The values of band gaps in this table are calculated, not measured. They come from HSE06 runs in VASP for 18 crystals that contain silver. Before these calculations, each structure had been relaxed with r2SCAN. The mean atomic mass needs no calculation. The formula fixes it.

| crystal | band gap (eV) | mean atomic mass (u) |
|---|---|---|
| MgAgP (P4/nmm) | 0.19 | 54 |
| CuAgGeS3 (Cm) | 0.70 | 57 |
| AlGa2Ag3S6 (P31c) | 2.08 | 57 |
| LiAg3O2 (Pn-3m) | 0.00 | 60 |
| LiTa2AgS6 (R3) | 1.46 | 67 |
| CuAgS (Cmcm) | 1.10 | 68 |
| Ag4TeS5 (I4/m) | 0.00 | 72 |
| Cu3Ag (Cu3Au type) | 0.00 | 75 |
| Mg2AlAgTe4 (I-42m) | 2.61 | 87 |
| AgBiO2 (R-3m) | 1.84 | 87 |
| Al2CuAgTe4 (Aem2) | 0.98 | 92 |
| Al2CuAgTe4 (Ama2) | 0.28 | 92 |
| AgBr (rock salt) | 2.04 | 94 |
| K2TiAg2Te4 (P4_2/mcm) | 1.45 | 95 |
| CuAgHgSnSe4 (Aem2) | 0.00 | 101 |
| YAgTe2 (P3m1) | 1.78 | 113 |
| Cs2InAgI6 (Fm-3m) | 0.19 | 125 |
| TaAg (CsCl type) | 0.00 | 144 |

In this set, the mean atomic mass does not follow the band gap in any clear way. The band gap hardly separates AlGa2Ag3S6 (2.08 eV) from AgBr (2.04 eV). The mean atomic mass does, with 57 u against 94 u.